For 14 crystals that contain cadmium, volumes per atom were calculated with PET-OMat-S+D3(BJ) using UPET. The results are tabulated below. Unlike the other columns, the mean atomic mass comes from the formula alone.

```
crystal        structure  mean atomic mass (u)  volume per atom (Å³)
Zn4CdSe5           I-4m2                    77                  23.8
ZnCd2S3           Cmc2_1                    64                  23.1
CdCu2SiTe4           I-4                    97                  27.4
Ba2CdAs2          Cmc2_1                   107                  32.2
Zn3CdSe2S2          P3m1                    66                  22.4
Cd5PbTeSe2S3          Cm                    96                  29.3
BaCdSbF           P4/nmm                    98                  25.5
CdHg4Te5           I-4m2                   155                  35.1
Mg3CdS4             P3m1                    39                  23.0
CdF2            fluorite                    50                  13.5
Cd2Hg2Te2SeS        Pmm2                   124                  31.0
CdSnS3               R-3                    65                  22.1
ZnCdSeS       I2_12_12_1                    72                  23.8
Cd2TeSe            P-4m2                   108                  31.6
```

CdHg4Te5 has the largest volume per atom in the table, 35.1 Å³. The smallest volume per atom, 13.5 Å³, belongs to CdF2. In most cases, the volume per atom increases as the mean atomic mass does.

An exception: the mean atomic mass of Zn3CdSe2S2 is higher than that of ZnCd2S3 (66 u against 64 u), whereas its volume per atom is smaller (22.4 Å³ against 23.1 Å³). BaCdSbF is a further exception: its mean atomic mass is higher than that of Cd5PbTeSe2S3 (98 u against 96 u), yet its volume per atom is smaller (25.5 Å³ against 29.3 Å³). Of the crystals listed, 5 contain tellurium. Their mean volume per atom is 30.9 Å³, compared with 23.3 Å³ for the others.